Using UPET, the minimum optical phonon frequency and maximum zone-centre phonon frequency without LO shift of 9 crystals that contain manganese were calculated with PET-OMat-S. The results are tabulated below.

<table>
<tr><th>crystal</th><th>structure</th><th>min. optical phonon at Γ (cm⁻¹)</th><th>max. phonon at Γ, no LO shift (cm⁻¹)</th></tr>
<tr><td>Mg2VMnO6</td><td>P4/mmm</td><td>-240</td><td>755.5</td></tr>
<tr><td>Li6MnO4</td><td>P6_3mc</td><td>-172</td><td>725.6</td></tr>
<tr><td>Ti3Mn3InAs</td><td>Amm2</td><td>-29</td><td>287.1</td></tr>
<tr><td>Mn2Zn4FePt</td><td>Pmmm</td><td>72</td><td>241.1</td></tr>
<tr><td>MnGa4Ir3</td><td>Im-3m</td><td>91</td><td>238.1</td></tr>
<tr><td>YMn2GeC</td><td>Cmcm</td><td>118</td><td>704.1</td></tr>
<tr><td>MnFeNi2</td><td>P4/mmm</td><td>148</td><td>268.9</td></tr>
<tr><td>MnNi2Hg</td><td>Heusler</td><td>149</td><td>206.8</td></tr>
<tr><td>MnPtSb</td><td>half-Heusler</td><td>161</td><td>171.2</td></tr>
</table>

Where the minimum optical phonon frequency is higher, the maximum zone-centre phonon frequency without LO shift is usually lower. An exception is seen for YMn2GeC and Mn2Zn4FePt: YMn2GeC has the higher minimum optical phonon frequency of the two (118 cm⁻¹ against 72 cm⁻¹), yet its maximum zone-centre phonon frequency without LO shift is higher (704.1 cm⁻¹ against 241.1 cm⁻¹).

A second departure is seen between MnFeNi2 and MnGa4Ir3. The minimum optical phonon frequency is higher for MnFeNi2 (148 cm⁻¹) than for MnGa4Ir3 (91 cm⁻¹), whereas the maximum zone-centre phonon frequency without LO shift is higher for MnFeNi2 (268.9 cm⁻¹) than for MnGa4Ir3 (238.1 cm⁻¹). Mg2VMnO6 shows the highest maximum zone-centre phonon frequency without LO shift of the table and MnPtSb the lowest. Imaginary phonon frequencies are listed as negative values in the table. Where such values occur, the structure is not stable in the given form.